Data set of crystals of space group Imm2 with shear modulus, minimum optical phonon frequency and maximum zone-centre phonon frequency without LO shift

In this table, 7 crystals of space group Imm2 appear with their shear modulus, minimum optical phonon frequency and maximum zone-centre phonon frequency without LO shift. None of the numbers were measured. All were calculated with SevenNet-0 in SevenNet.

```
crystal,shear modulus (GPa),min. optical phonon at Γ (cm⁻¹),"max. phonon at Γ, no LO shift (cm⁻¹)"
AlGa2SbAs2,21,65.9,310.8
Al3AsP2,35,115.7,400.5
ScAu7Pt,12,45.3,191.1
ZrNbCrN3,64,111.6,479.9
Si7Sn3,28,64.1,421.9
AlGa4As5,28,61.0,307.5
VW3Si5,43,57.7,323.8
```

Across the table, a higher shear modulus is mostly found in crystals whose maximum zone-centre phonon frequency without LO shift is higher. One exception is Si7Sn3: its maximum zone-centre phonon frequency without LO shift is higher than that of VW3Si5 (421.9 cm⁻¹ against 323.8 cm⁻¹), yet its shear modulus is lower, at 28 GPa against 43 GPa. At the top end of the shear modulus range stands ZrNbCrN3 with 64 GPa. The bottom end is ScAu7Pt with 12 GPa.